The table below lists 12 films with (100) faces with their minimum direct gap, electron affinity and surface energy, all calculated with LDA in Quantum ESPRESSO 7.5.

```
crystal          crystal structure    film  minimum direct gap (eV)  electron affinity (eV)  surface energy (J/m²)
SiO2(100)                 P4_12_12   4.9 Å                    5.874                   3.029                   0.81
Li2HfO3(100)                  C2/m   4.7 Å                    4.587                   1.952                   0.75
PbClF(100)                  P4/nmm   6.0 Å                    3.342                   3.218                   0.52
AlGaO3(100)                   C2/m  17.3 Å                    3.298                   3.761                   0.93
ZrO2(100)                 P4_2/nmc   8.9 Å                    3.049                   2.357                   1.76
TaNbO5(100)                 Pmn2_1   5.7 Å                    2.559                   4.158                   0.88
Li3AlGa2O6(100)               C2/m   4.3 Å                    2.229                   2.978                   1.83
HfSnO4(100)                   Cmmm  13.4 Å                    1.633                   6.291                   1.22
ZnHg4Te5(100)                 Imm2   4.5 Å                    1.398                   3.770                   0.25
Sc3Ga2N5(100)                 C2/m   7.0 Å                    1.000                   4.032                   1.81
GaCu2BSe4(100)                 I-4  13.3 Å                    0.550                   5.157                   1.06
Ga3SbAsP(100)                 Imm2  10.1 Å                    0.507                   4.440                   0.76
```

SiO2(100) has the largest minimum direct gap of the table, 5.874 eV. At the other end is Ga3SbAsP(100), with 0.507 eV. Crystals with a larger minimum direct gap mostly have a smaller electron affinity, although this is a tendency rather than a strict rule. Compare AlGaO3(100) with Li3AlGa2O6(100). Although the minimum direct gap of AlGaO3(100) (3.298 eV) is larger than that of Li3AlGa2O6(100) (2.229 eV), the electron affinity of AlGaO3(100) (3.761 eV) is larger than that of Li3AlGa2O6(100) (2.978 eV). The 7 crystals that contain oxygen have a mean minimum direct gap of 3.318 eV, while the others have a mean of 1.359 eV.